The table below lists the band gap and volume per atom of 10 crystals that contain tellurium, calculated at the MS2 level with VASP.

| crystal | structure | band gap (eV) | volume per atom (Å³) |
|---|---|---|---|
| SrTe | rock salt | 2.1 | 37.543 |
| YbTe | rock salt | 1.4 | 30.631 |
| CdTe | zinc blende | 1.0 | 34.585 |
| Cd2TeSe | P3m1 | 0.5 | 31.555 |
| Al5AgTe8 | F-43m | 0.4 | 27.583 |
| HgTe | rock salt | 0.0 | 26.908 |
| ScGeSbTe4 | I-4m2 | 0.0 | 29.760 |
| Hf2TeN | Pmm2 | 0.0 | 17.259 |
| Hg5Te2Se2S | Imm2 | 0.0 | 30.587 |
| PtTe2 | CdI2 type | 0.0 | 23.952 |

In general, a larger band gap goes along with a larger volume per atom in this set. Not all pairs follow the trend. For Al5AgTe8, the band gap is larger than for Hg5Te2Se2S (0.4 eV against 0.0 eV), while the volume per atom of Al5AgTe8 (27.583 Å³) is smaller than that of Hg5Te2Se2S (30.587 Å³).